**A look at the effective hole mass, effective electron mass and minimum direct gap of crystals that contain selenium**

For this comparison I took 8 crystals that contain selenium and calculated their effective hole mass, effective electron mass and minimum direct gap with PBE+D4, using VASP. All structures were first relaxed with PBE+D3(BJ), and the calculations start from those.

| crystal | structure | hole mass (mₑ) | electron mass (mₑ) | minimum direct gap (eV) |
|---|---|---|---|---|
| GaIn3Se3S | Cm | 0.18 | 0.099 | 0.506 |
| Ga2In2Se3S | P3m1 | 0.19 | 0.100 | 0.574 |
| Ga3InSe3S | P3m1 | 0.21 | 0.118 | 0.572 |
| Ga2TeSe | P3m1 | 0.11 | 0.072 | 0.308 |
| Ga3InSe4 | P3m1 | 0.18 | 0.096 | 0.606 |
| Ga4TeSe2S | P3m1 | 0.29 | 0.120 | 0.336 |
| Ga4TeSe3 | P3m1 | 0.14 | 0.082 | 0.434 |
| In4Se3S | P3m1 | 0.14 | 0.079 | 0.398 |

I see a general tendency for the effective hole mass to be larger when the effective electron mass is larger. It is a tendency, not a law.